### Density and effective hole mass, crystals that contain titanium

6 crystals that contain titanium. Columns: density and effective hole mass. Values calculated with vdW-DF, run in SIESTA 5.4.2. The mean atomic mass column comes from the formula, not from the calculations.

| crystal | structure | density (g/cm³) | hole mass (mₑ) | mean atomic mass (u) |
|---|---|---|---|---|
| Ti2GePbO6 | I4mm | 5.362 | 0.879 | 47.16 |
| TiSiO4 | Cmmm | 4.040 | 1.929 | 23.32 |
| TiO2 | P4_2/mnm | 4.040 | 3.094 | 26.62 |
| CaTiO3 | cubic perovskite | 3.750 | 1.216 | 27.19 |
| TiO2 | I4_1/amd | 3.685 | 1.523 | 26.62 |
| Ti2CN4 | P-3m1 | 3.520 | 1.485 | 23.40 |

Crystals with a higher mean atomic mass mostly have a smaller effective hole mass. Exception: TiO2 (P4_2/mnm) has the higher mean atomic mass (26.62 u vs 23.40 u for Ti2CN4), but its effective hole mass is larger (3.094 mₑ vs 1.485 mₑ). TiO2 (P4_2/mnm) has the largest effective hole mass in the table, 3.094 mₑ. Ti2GePbO6 has the smallest, 0.879 mₑ.